We look at the defect formation energy and maximum shift of a host atom of 11 scandium interstitials. The numbers are calculated, not measured. The method is MACE-MPA-0, and the program is MACE.

| crystal | crystal structure | defect | defect formation energy (eV) | max. shift of a host atom (Å) |
|---|---|---|---|---|
| ScTe | P6_3/mmc | Sc interstitial, cell of 33 atoms | 4.20 | 0.334 |
| ScAlCO | P6_3mc | Sc interstitial, cell of 33 atoms | 3.49 | 0.247 |
| Sc8Se | P-62m | Sc interstitial, cell of 28 atoms | 2.64 | 0.639 |
| Sc2O3 | Ia-3 | Sc interstitial, cell of 41 atoms | 2.05 | 0.523 |
| YScTa2O8 | P2 | Sc interstitial, cell of 25 atoms | 1.91 | 0.250 |
| ScInCu | P6_3/mmc | Sc interstitial, cell of 37 atoms | 1.40 | 0.988 |
| Sc2GaInN4 | P3m1 | Sc interstitial, cell of 33 atoms | 1.21 | 1.917 |
| ScInSi2O7 | C2 | Sc interstitial, cell of 34 atoms | 0.27 | 0.821 |
| Sc4S3O3 | R32 | Sc interstitial, cell of 31 atoms | −0.98 | 0.611 |
| Sc2Te2Se | P-6m2 | Sc interstitial, cell of 36 atoms | −1.40 | 2.692 |
| ScInCdO4 | R3m | Sc interstitial, cell of 29 atoms | −2.22 | 2.073 |

The defect formation energy is highest for the Sc interstitial in ScTe (4.20 eV). It is lowest for the Sc interstitial in ScInCdO4 (−2.22 eV). A larger maximum shift of a host atom usually means a lower defect formation energy in this table. The link is a tendency, not an exact one. One exception is the Sc interstitial in ScInCu against the Sc interstitial in Sc4S3O3. The Sc interstitial in ScInCu has the larger maximum shift of a host atom (0.988 Å against 0.611 Å). Yet its defect formation energy is higher: 1.40 eV against −0.98 eV. The Sc interstitial in Sc8Se and the Sc interstitial in YScTa2O8 give another counterexample. Here the Sc interstitial in Sc8Se has a larger maximum shift of a host atom than the Sc interstitial in YScTa2O8, at 0.639 Å versus 0.250 Å. But the defect formation energy of the Sc interstitial in Sc8Se is higher, at 2.64 eV versus 1.91 eV.